### Survey of density, lattice parameter a and density of states near the Fermi level in crystals with the cubic perovskite structure

This table brings together the density, lattice parameter a and density of states near the Fermi level of 8 crystals with the cubic perovskite structure. The numbers come from calculations with LDA in GPAW.

```
crystal  density (g/cm³)  a (Å)  DOS within 0.2 eV of the Fermi level (states/eV per atom)
CaNiH3             4.143  3.443                                                        0.2
CaPdH3             5.127  3.645                                                        0.1
CsTiF3             5.369  4.190                                                        0.6
TaClF3             7.174  3.985                                                        0.3
BaMoO3             7.432  3.976                                                        0.4
CsHfF3             7.616  4.315                                                        0.8
SrPbO3             7.820  4.175                                                        0.1
YGaRh3             8.638  4.479                                                        1.0
```

Crystals with a larger lattice parameter a mostly have a higher density of states near the Fermi level as well, though the trend is not strict. Compare SrPbO3 with BaMoO3: the lattice parameter a is larger for SrPbO3 (4.175 Å against 3.976 Å), while the density of states near the Fermi level is lower (0.1 states/eV per atom against 0.4 states/eV per atom).